The following table lists 12 films with (110) faces that contain arsenic together with their ionisation energy, electron affinity and minimum direct gap, values that were obtained from PBEsol calculations carried out in Quantum ESPRESSO.

```
crystal         crystal structure                     film  ionisation energy (eV)  electron affinity (eV)  minimum direct gap (eV)
BAs(110)              zinc blende                   10.1 Å                   5.155                   4.835                      1.5
CdSnAs2(110)                I-42d                    6.5 Å                   4.976                   4.726                      0.6
Al7As5P2(110)                   –   14 Å, P at the surface                   5.398                   4.688                      1.3
In2AsN(110)                     –    9 Å, N at the surface                   4.840                   4.687                      0.2
In2AsP(110)                 I-42d                    6.3 Å                   5.043                   4.616                      0.8
AlAs(110)                       –  14 Å, As at the surface                   5.340                   4.606                      1.3
Al7Sb2As5(110)                  –  14 Å, Sb at the surface                   4.744                   4.525                      0.9
Mg2As2O7(110)                C2/m                    5.1 Å                   7.659                   4.342                      3.3
In5As2P3(110)                   –  10 Å, As at the surface                   4.936                   4.077                      1.0
Ga2SbAs(110)                    –   8 Å, Sb at the surface                   4.412                   3.967                      0.9
Al2AsP(110)                Pmn2_1                    6.8 Å                   5.583                   3.963                      1.7
Ga3AsP2(110)               Cmc2_1                    3.8 Å                   5.704                   3.664                      2.1
```

- The ionisation energy and the minimum direct gap broadly move together in this set, so that crystals with a higher ionisation energy mostly show a larger minimum direct gap as well.
- An exception can be seen in CdSnAs2(110) compared with Al7Sb2As5(110), since CdSnAs2(110) has a higher ionisation energy (4.976 eV as opposed to 4.744 eV) but a smaller minimum direct gap (0.6 eV as opposed to 0.9 eV).
- Of all the crystals listed, Mg2As2O7(110) shows the largest minimum direct gap (3.3 eV), while the smallest minimum direct gap belongs to In2AsN(110) (0.2 eV).